The table lists distance to the site's neighbours and change in volume per atom for 7 point defects in crystals that contain silicon. All values were calculated with PBEsol in Quantum ESPRESSO.

| crystal | crystal structure | defect | mean distance to neighbours (Å) | change in volume (%) |
|---|---|---|---|---|
| ZnSiN2 | P3m1 | S-doped, cell of 36 atoms | 2.08 | 3.070 |
| ZrCo2Si2 | I4/mmm | 10% Fe | 2.21 | 0.164 |
| Si2GeSn3N8 | Pm | 12.5% C | 2.05 | 1.568 |
| SiGe | zinc blende | 12.5% As | 2.44 | −0.044 |
| Hf2ZnCuSi4 | P-4m2 | Cd-doped, cell of 32 atoms | 2.62 | 1.450 |
| Ti2ZnCuSi4 | P-4m2 | 25% Ta | 2.75 | 0.820 |
| SrCaSi | Pnma | 12.5% As | 3.27 | −0.484 |

- Crystals with a larger distance to the site's neighbours mostly have a smaller change in volume per atom.
- Cd-doped Hf2ZnCuSi4 and ZrCo2Si2 with 10% Fe go against this tendency. Cd-doped Hf2ZnCuSi4 has the larger distance to the site's neighbours of the two (2.62 Å against 2.21 Å). Yet its change in volume per atom is larger: 1.450 % against 0.164 %.
- With 2.08 Å and 2.05 Å, the distances to the site's neighbours of S-doped ZnSiN2 and Si2GeSn3N8 with 12.5% C nearly match. Their changes in volume per atom, 3.070 % and 1.568 %, do not.
- The largest change in volume per atom is found for S-doped ZnSiN2, with 3.070 %. The smallest is found for SrCaSi with 12.5% As, with −0.484 %.